# Crystals of space group I4/mmm: Fermi velocity and mean nearest-neighbour distance

I computed Fermi velocity and mean nearest-neighbour distance for 12 crystals of space group I4/mmm with r2SCAN, using GPAW. The results are in the table. The mean atomic mass is not computed. I derived it from the formula.

| crystal | mean Fermi velocity (×10⁵ m/s) | mean nearest-neighbour distance (Å) | mean atomic mass (u) |
|---|---|---|---|
| Rh2IrSn | 2.27 | 2.775 | 129.19 |
| Zr2Cd | 3.59 | 3.080 | 98.29 |
| MoGe2 | 4.16 | 2.664 | 80.40 |
| TiGe2 | 4.67 | 2.751 | 64.38 |
| MnSi2 | 4.89 | 2.408 | 37.04 |
| VSi2 | 5.33 | 2.556 | 35.70 |
| Al2Ir | 5.74 | 2.626 | 82.06 |
| IrRe3 | 5.97 | 2.735 | 187.71 |
| TiGa3 | 6.05 | 2.662 | 64.26 |
| NiSi2 | 6.81 | 2.282 | 38.29 |
| SiGe2 | 11.67 | 2.688 | 57.78 |
| Si2Sn | 12.46 | 2.641 | 58.29 |

A higher mean atomic mass tends to go with a larger mean nearest-neighbour distance, though not in every case. One exception: Al2Ir has a higher mean atomic mass than SiGe2, 82.06 u against 57.78 u, but its mean nearest-neighbour distance is smaller, 2.626 Å against 2.688 Å. The mean nearest-neighbour distance is largest for Zr2Cd, with 3.080 Å, and smallest for NiSi2, with 2.282 Å.